This table holds mean nearest-neighbour distance and density of 7 crystals that contain tantalum. None of it is measured. I calculated everything with r2SCAN in the unnamed plane-wave code.

```
crystal             mean nearest-neighbour distance (Å)  density (g/cm³)
TaVAl2O8 (I-4)                                     1.79             5.99
TaSbO5 (Pm)                                        1.92             6.65
TaO2 (rutile)                                      2.00            10.06
LuMg2TaO6 (P4/mmm)                                 2.11             6.19
TaVS5 (I4mm)                                       2.23             2.96
TaVSe5 (Cmmm)                                      2.37             4.03
TaAg5 (C2/m)                                       2.80            11.59
```

Sorting by density gives no clear order in the mean nearest-neighbour distance. The density is highest for TaAg5, with 11.59 g/cm³, and lowest for TaVS5, with 2.96 g/cm³. 3 crystals contain vanadium. Their density averages 4.33 g/cm³, against 8.62 g/cm³ for the remaining ones.